The following table holds calculated density and Young's modulus for 13 crystals that contain sulfur. LAMMPS was used with Stillinger-Weber for all of them. Not every crystal here has been made. These calculations cannot tell which ones can be. Some are known only from calculations.

| crystal | structure | density (g/cm³) | Young's modulus (GPa) |
|---|---|---|---|
| Cd6TeSeS4 | P3m1 | 5.24 | 85.0 |
| Cd2SeS | Cm | 5.32 | 89.4 |
| Zn6Te5S | Cm | 5.48 | 67.8 |
| Zn2CdHgS4 | P1 | 5.33 | 76.5 |
| Cd2TeS | P-4m2 | 5.48 | 67.0 |
| ZnHgS2 | P6_3mc | 6.14 | 76.1 |
| Cd3Hg2Te4S | Cm | 6.68 | 50.4 |
| Zn2Cd2TeSe2S | P3 | 5.42 | 82.0 |
| ZnHg5SeS5 | P2 | 7.34 | 59.9 |
| Zn4Hg4SeS7 | P3m1 | 6.23 | 76.7 |
| ZnCd3Te2S2 | Cmm2 | 5.40 | 71.8 |
| Cd4TeSeS2 | P-4m2 | 5.41 | 76.8 |
| Zn5Hg2SeS6 | R3m | 5.49 | 70.5 |

Compare the density with the Young's modulus. Where the density is higher, the Young's modulus tends to be lower. An exception is Zn4Hg4SeS7. Its density of 6.23 g/cm³ is higher than the 5.48 g/cm³ of Zn6Te5S. Its Young's modulus of 76.7 GPa is higher than the 67.8 GPa of Zn6Te5S. Compare Zn2Cd2TeSe2S with Zn2CdHgS4. The density is 5.42 g/cm³ for Zn2Cd2TeSe2S and 5.33 g/cm³ for Zn2CdHgS4. Zn2Cd2TeSe2S thus has the higher density. Its Young's modulus is nevertheless higher, with 82.0 GPa versus 76.5 GPa. This is another exception. The density ranges from 5.24 g/cm³ for Cd6TeSeS4 to 7.34 g/cm³ for ZnHg5SeS5.